# Table of maximum shift of a host atom and outward shift of the neighbours for point defects in crystals that contain selenium

The following table holds calculated values. It gives the maximum shift of a host atom and outward shift of the neighbours for 13 point defects in crystals that contain selenium. The calculations used Stillinger-Weber in LAMMPS 22 Jul 2025.

| crystal | crystal structure | defect | max. shift of a host atom (Å) | mean outward shift of neighbours (Å) |
|---|---|---|---|---|
| Zn3CdSe3S | R3m | Cd vacancy, cell of 31 atoms | 0.470 | -0.33 |
| Cd6SeS5 | P3m1 | Cd vacancy (site 6 of 6), cell of 35 atoms | 0.442 | -0.33 |
| Zn2CdSe3 | P6_3mc | Zn vacancy (site 2 of 2), cell of 47 atoms | 0.406 | -0.36 |
| Cd4TeSeS2 | R3m | Te vacancy, cell of 31 atoms | 0.184 | -0.12 |
| Cd6Te2Se3S | P3m1 | Te vacancy (site 1 of 2), cell of 35 atoms | 0.171 | -0.13 |
| CdHg2Te2Se | P3m1 | Te-on-Se antisite, cell of 24 atoms | 0.146 | 0.11 |
| ZnCdSeS | Pmm2 | Zn-on-Cd antisite, +0.75% biaxial strain in the (100) plane, cell of 32 atoms | 0.121 | -0.11 |
| Zn2CdHg3Se3S3 | P31m | S-on-Se antisite, cell of 36 atoms | 0.081 | -0.07 |
| Zn4TeSeS2 | Pm | S-on-Se antisite, cell of 32 atoms | 0.075 | -0.07 |
| Zn6Te5Se | P31m | Te vacancy (site 1 of 2), cell of 35 atoms | 0.070 | -0.05 |
| Cd3Se2S | Cm | Se vacancy (site 3 of 4), cell of 35 atoms | 0.052 | -0.03 |
| Mo3Se2S4 | – | S-on-Se antisite, sheet, cell of 36 atoms | 0.043 | -0.02 |
| WSeS | – | Se-on-S antisite, sheet, cell of 36 atoms | 0.031 | 0.02 |

The table shows a tendency. The maximum shift of a host atom mostly falls as the outward shift of the neighbours grows. Compare the Te-on-Se antisite in CdHg2Te2Se with the Te vacancy in Zn6Te5Se. The outward shift of the neighbours is larger for the Te-on-Se antisite in CdHg2Te2Se (0.11 Å against -0.05 Å). The maximum shift of a host atom is larger for the Te-on-Se antisite in CdHg2Te2Se (0.146 Å against 0.070 Å). This runs against the tendency.